Here we summarize r2SCAN calculations in VASP 6.6.1 of the maximum atomic spin moment, density of states near the Fermi level and work function for 9 films that contain platinum. The structures used here come from an earlier relaxation with PBE.

| crystal | crystal structure | film | max. spin moment of an atom (μB) | DOS within 0.2 eV of the Fermi level (states/eV per atom) | work function (eV) |
|---|---|---|---|---|---|
| MnPtSb(110) | half-Heusler | 8.8 Å | 4.21 | 0.42 | 4.59 |
| MnFeCoPt(110) | P4mm | 4.1 Å | 4.03 | 0.52 | 4.74 |
| Fe2Ni2Pt(100) | – | 7 Å, Pt at the surface | 3.16 | 0.82 | 4.78 |
| Fe3Pt(111) | Cu3Au type | 6.5 Å | 3.11 | 1.10 | 4.88 |
| Fe3Co2Pt(110) | P4/mmm | 7.8 Å | 3.21 | 0.61 | 4.88 |
| CoNiPt2(110) | Pmmm | 6.5 Å | 2.19 | 0.82 | 5.02 |
| Ni4Pt3(100) | C2/m | 16.0 Å | 1.01 | 0.80 | 5.10 |
| FeNi2Pt(110) | Pmmm | 4.2 Å | 3.30 | 0.78 | 5.11 |
| Fe3Pt2Os3(111) | – | 9 Å, Os at the surface | 3.04 | 0.94 | 5.57 |

Of all the crystals listed, MnPtSb(110) has the largest maximum atomic spin moment (4.21 μB) and Ni4Pt3(100) the smallest (1.01 μB). On the whole, a higher density of states near the Fermi level goes with a smaller maximum atomic spin moment, but not in every case.

One exception is Fe3Pt(111), with a density of states near the Fermi level of 1.10 states/eV per atom and a maximum atomic spin moment of 3.11 μB, compared with Ni4Pt3(100), with a density of states near the Fermi level of 0.80 states/eV per atom and a maximum atomic spin moment of 1.01 μB. Its density of states near the Fermi level is higher, but its maximum atomic spin moment is larger. Taking only the 4 crystals that contain nickel, the mean maximum atomic spin moment is 2.42 μB. The remaining crystals average 3.52 μB.